For 12 crystals that contain aluminium, the Poisson's ratio, maximum zone-centre phonon frequency without LO shift and formation energy below were calculated with MACE-MPA-0+D3(BJ) using MACE. Mean atomic mass is derived from composition and is not a calculated result.

```
crystal	structure	mean atomic mass (u)	Poisson's ratio	max. phonon at Γ, no LO shift (cm⁻¹)	formation energy (eV/atom)
Al2TeSe	P-6m2	65.1	0.2676	400.1	-0.4590
Al2SnO5	Pnma	31.6	0.2935	952.9	-2.6093
LaAlSi2O7	C2	30.4	0.2881	960.8	-3.2264
Al6SbAs2P3	Cm	43.9	0.3135	433.9	-0.4249
Na2Al2SeS3	C2	34.4	0.3691	448.3	-1.2398
Al3In2As3P2	R3m	59.7	0.3276	420.9	-0.3237
MgAl2Se2S2	R-3m	42.9	0.2940	566.0	-1.1617
AlGaIn2S6	P-6m2	51.9	0.3429	432.6	-0.7560
Al4TeSeS2	P3m1	47.3	0.2859	402.0	-0.6399
Al2GaBSb4	Pm	77.7	0.3242	442.4	0.1084
AlInBi2	F-43m	139.9	0.3968	253.5	0.1386
Al4GaP5	Imm2	33.3	0.3088	454.9	-0.5477
```

Mean atomic mass and formation energy tend to rise together: a higher mean atomic mass mostly means a higher formation energy. The tendency fails for MgAl2Se2S2 compared with Al4GaP5: mean atomic mass 42.9 u against 33.3 u, yet formation energy −1.1617 eV/atom against −0.5477 eV/atom, so its formation energy is lower despite its higher mean atomic mass.

Likewise, the mean atomic mass of AlGaIn2S6 is higher than that of Al6SbAs2P3 (51.9 u against 43.9 u), while its formation energy is lower (−0.7560 eV/atom against −0.4249 eV/atom). The formation energy is highest for AlInBi2 and lowest for LaAlSi2O7, at 0.1386 eV/atom and −3.2264 eV/atom.